A table of density and volume per atom for crystals of space group I4/mcm

For 11 crystals of space group I4/mcm we calculated the density and volume per atom with PBE, using CP2K, and the results are collected in the table below. The mean atomic mass listed in the table is taken from the formula rather than from the calculations.

| crystal | density (g/cm³) | volume per atom (Å³) | mean atomic mass (u) |
|---|---|---|---|
| YGaO3 | 6.05 | 11.3 | 41.3 |
| AlTlH4 | 5.38 | 12.1 | 39.2 |
| GaBiO3 | 8.91 | 12.2 | 65.3 |
| LaGaO3 | 6.96 | 12.2 | 51.3 |
| MgZrO3 | 4.22 | 12.9 | 32.7 |
| SrZrO3 | 5.24 | 14.4 | 45.4 |
| Ta2Ni | 14.87 | 15.7 | 140.2 |
| InAuSe2 | 8.20 | 23.8 | 117.4 |
| RbIn2Au4 | 10.55 | 24.8 | 157.6 |
| InS | 4.60 | 26.5 | 73.4 |
| KBa4Bi3O | 5.66 | 40.1 | 136.8 |

The mean atomic mass and the density broadly rise together: a higher mean atomic mass usually comes with a higher density. InS and YGaO3 go against this tendency: with a mean atomic mass of 73.4 u, InS exceeds YGaO3 (41.3 u) in this respect, yet its density, 4.60 g/cm³, is lower than that of YGaO3, 6.05 g/cm³.

InS has heavier atoms than YGaO3, yet it is less dense. The reason is the volume per atom, 26.5 Å³ for InS against 11.3 Å³ for YGaO3, because density is the mean atomic mass divided by that volume. The density is highest for Ta2Ni (14.87 g/cm³) and lowest for MgZrO3 (4.22 g/cm³). Because PBE usually overestimates volumes slightly, the densities it gives are slightly too low.